Computed band gap and lattice parameter a for crystals of space group I-4 that contain phosphorus

Calculations with LDA in CP2K have now been completed for 8 crystals of space group I-4 that contain phosphorus, and the table presents the resulting band gap and lattice parameter a. Band gaps obtained with LDA tend to be smaller than the corresponding measured gaps.

| crystal | band gap (eV) | a (Å) |
|---|---|---|
| BPS4 | 2.0 | 5.153 |
| MgCdSi2P4 | 1.3 | 5.633 |
| MgCdGe2P4 | 1.4 | 5.689 |
| MgSi2GeP4 | 0.0 | 5.815 |
| MgCdSn2P4 | 1.0 | 5.845 |
| MgCdPb2P4 | 0.2 | 5.900 |
| Ga4BiSb2P | 0.0 | 5.936 |
| In4Sb2AsP | 0.0 | 6.209 |

Crystals with a larger lattice parameter a tend to have a smaller band gap, although the relation is not strict. MgCdPb2P4 and MgSi2GeP4 form an exception: the larger lattice parameter a belongs to MgCdPb2P4 (5.900 Å, compared with 5.815 Å), whereas its band gap (0.2 eV) is larger than that of MgSi2GeP4 (0.0 eV). Along MgCdSi2P4 1.3 eV, MgCdGe2P4 1.4 eV, MgCdSn2P4 1.0 eV, MgCdPb2P4 0.2 eV, where a single element descends its group, the band gap rises at some steps and falls at others. MgSi2GeP4 and MgCdSn2P4 have nearly the same lattice parameter a (5.815 Å and 5.845 Å) but clearly different values of band gap (0.0 eV and 1.0 eV).